## Crystals that contain caesium: minimum direct gaps

Below you'll find minimum direct gaps for 6 crystals that contain caesium. These are calculated values. I used the unnamed code with PBE0. I didn't relax the structures with the method used here. They had been relaxed with PBEsol beforehand. The mean atomic mass isn't a calculated result. It follows from the formula.

```
crystal            mean atomic mass (u)  minimum direct gap (eV)
CsCd4P3 (R-3m)                       84                    1.233
Cs2BiSbTe4 (C2/m)                   138                    2.456
Cs2InAgF6 (Fm-3m)                    60                    4.796
Cs2InTlF6 (Fm-3m)                    70                    6.355
Cs2NaInF6 (Fm-3m)                    52                    8.650
Cs2RbInF6 (Fm-3m)                    58                    8.716
```

For minimum direct gap, Cs2RbInF6 is at the top with 8.716 eV. CsCd4P3 is at the bottom with 1.233 eV. If you sort by mean atomic mass, the minimum direct gap mostly drops as you go. A higher mean atomic mass tends to mean a smaller minimum direct gap. The trend breaks for Cs2BiSbTe4 and CsCd4P3. Their mean atomic masses are 138 u and 84 u, their minimum direct gaps 2.456 eV and 1.233 eV. So Cs2BiSbTe4 has the higher mean atomic mass but a larger minimum direct gap.